The following table reports the maximum atomic spin moment and density of states near the Fermi level of 7 crystals that contain magnesium. All values were computed at the PBE level with FLEUR MaX-R8.1.

| crystal | structure | max. spin moment of an atom (μB) | DOS within 0.2 eV of the Fermi level (states/eV per atom) |
|---|---|---|---|
| Mg2Mn6CN | P4/mmm | 1.70 | 1.0 |
| MgZnFeNi | Pmm2 | 2.62 | 0.6 |
| MgCo3C | Pm-3m | 0.40 | 0.6 |
| La2MgMoO6 | R-3 | 1.27 | 0.5 |
| Sr2MgReO6 | Fm-3m | 0.53 | 0.4 |
| MgTiCu2 | P4/mmm | 0.30 | 0.7 |
| CaMgV2P4 | P4/mmm | 1.16 | 0.8 |

The highest density of states near the Fermi level in the table is that of Mg2Mn6CN, at 1.0 states/eV per atom, whereas Sr2MgReO6, at 0.4 states/eV per atom, has the lowest. No clear relation between the density of states near the Fermi level and the maximum atomic spin moment is apparent in these data.